We calculated the maximum zone-centre phonon frequency without LO shift, formation energy, mean nearest-neighbour distance and minimum optical phonon frequency for 10 crystals of space group Amm2 with MACE-MPA-0 in MACE, and the results are listed below.

| crystal | max. phonon at Γ, no LO shift (cm⁻¹) | formation energy (eV/atom) | mean nearest-neighbour distance (Å) | min. optical phonon at Γ (cm⁻¹) |
|---|---|---|---|---|
| TiTaAl4 | 342.9 | -0.346 | 2.7204 | 147.76 |
| Co9Cu | 255.2 | 0.045 | 2.4778 | 133.55 |
| Ta2WCN2 | 503.9 | -0.594 | 2.1991 | 102.87 |
| Al5Ru | 328.5 | -0.225 | 2.6580 | 96.80 |
| Ti2Co5Ir | 242.6 | -0.310 | 2.5130 | 91.73 |
| NbSn2BiO6 | 778.8 | -1.789 | 2.0534 | 49.55 |
| Ta6CN5 | 506.2 | -0.890 | 2.0679 | 45.30 |
| TiPbSe3 | 235.8 | -0.709 | 2.5105 | -35.48 |
| RbLaZr2O6 | 750.2 | -3.286 | 2.2067 | -36.26 |
| K4BiAsO5 | 751.1 | -1.494 | 2.2490 | -54.66 |

- The highest formation energy belongs to Co9Cu (0.045 eV/atom), and the lowest to RbLaZr2O6 (-3.286 eV/atom).
- There is a tendency here: a higher minimum optical phonon frequency usually goes along with a higher formation energy.
- TiTaAl4 and Al5Ru go against this. With 147.76 cm⁻¹, TiTaAl4 has the higher minimum optical phonon frequency (for Al5Ru it is 96.80 cm⁻¹), but the formation energy of TiTaAl4, -0.346 eV/atom, is lower than that of Al5Ru, -0.225 eV/atom.
- If you take only the 3 crystals that contain oxygen, their formation energy averages -2.190 eV/atom, compared with -0.433 eV/atom for the rest.

If you spot a negative number among the phonon frequencies below, read it as an imaginary frequency. Imaginary frequencies mean the structure is not stable in the form shown.